Table of bulk modulus, transverse speed of sound and effective electron mass for crystals of space group P4/mmm

r2SCAN calculations in GPAW give the bulk modulus, transverse speed of sound and effective electron mass shown below for 9 crystals of space group P4/mmm. The column of mean atomic mass needs no calculation, since the formula fixes it.

```
crystal	mean atomic mass (u)	bulk modulus (GPa)	transverse speed of sound (km/s)	electron mass (mₑ)
ScInN2	46.9	194	4.4	0.1
CaMgSe2	55.6	58	3.2	0.3
Li2BrCl	32.3	32	2.7	0.4
SrCa2AsBr3	68.9	36	2.6	0.4
Sr2CaAsBr3	75.7	34	2.4	0.4
RbKH2	31.6	16	2.1	0.5
K2IBr	71.2	14	1.6	0.4
RbTlH2	73.0	21	1.3	0.2
Cs2IBr	118.2	10	1.2	0.3
```

A higher bulk modulus mostly goes with a higher transverse speed of sound. An exception: SrCa2AsBr3 has the higher bulk modulus (36 GPa against 32 GPa for Li2BrCl) but a lower transverse speed of sound (2.6 km/s against 2.7 km/s). Values of transverse speed of sound run from 1.2 km/s (Cs2IBr) up to 4.4 km/s (ScInN2).